I ran LDA calculations in CP2K 2026.2 for 10 crystals that contain copper, and the table collects the resulting mean nearest-neighbour distance, effective electron mass and formation energy.

\begin{tabular}{lrrr}
\hline
crystal & mean nearest-neighbour distance (Å) & electron mass (mₑ) & formation energy (eV/atom) \\
\hline
Al2CuAgTe4 (I-42m) & 2.58 & 0.10 & -0.306 \\
AlCuBr2Cl2 (Cm) & 2.39 & 0.36 & -1.205 \\
Ga2CuPS2 (I-4m2) & 2.28 & 0.10 & -0.616 \\
CuAsF4 (R-3m) & 2.06 & 1.06 & -1.608 \\
GaIn3Cu4O8 (C2/m) & 1.89 & 0.47 & -1.334 \\
GaInCu2O4 (R-3m) & 1.89 & 0.46 & -1.361 \\
Sc2InCu3O6 (C2/m) & 1.89 & 0.76 & -2.163 \\
AlInCu2O4 (P2/m) & 1.87 & 0.57 & -1.749 \\
ScGaCu2O4 (C2/m) & 1.87 & 0.49 & -2.049 \\
AlGa2Cu3O6 (C2/m) & 1.87 & 0.53 & -1.798 \\
\hline
\end{tabular}

The mean nearest-neighbour distance and the formation energy largely move in step: the larger the one, the higher the other, as a rule. The tendency does not hold for Sc2InCu3O6 compared with AlInCu2O4. Although the mean nearest-neighbour distance of Sc2InCu3O6 is larger (1.89 Å against 1.87 Å), its formation energy, -2.163 eV/atom, is lower than the -1.749 eV/atom of AlInCu2O4. Likewise, CuAsF4 has a larger mean nearest-neighbour distance than GaIn3Cu4O8 (2.06 Å and 1.89 Å), while the formation energy of CuAsF4, -1.608 eV/atom, is lower than the -1.334 eV/atom of GaIn3Cu4O8.